**Notes on crystals of the CsCl type: lattice parameter a, Fermi velocity, shear modulus and Debye temperature**

We look at 6 crystals of the CsCl type in this table. The lattice parameter a, Fermi velocity, shear modulus and Debye temperature were calculated with LDA, using CP2K.

```
crystal	a (Å)	mean Fermi velocity (×10⁵ m/s)	shear modulus (GPa)	elastic Debye temperature (K)
InNi	3.074	7.43	45.67	295.06
ScCd	3.444	3.19	36.93	292.67
YZn	3.474	2.77	35.32	289.53
CoGe	2.853	3.14	32.08	275.48
LaTe	3.873	4.14	35.75	233.81
CaCd	3.722	6.98	20.97	231.78
```

The shear modulus spans a range from 20.97 GPa for CaCd to 45.67 GPa for InNi. In most cases a higher shear modulus goes with a higher Debye temperature. The tendency does not always hold. For LaTe the shear modulus is 35.75 GPa, for YZn it is 35.32 GPa. The Debye temperature of LaTe is 233.81 K, which is lower than the 289.53 K of YZn.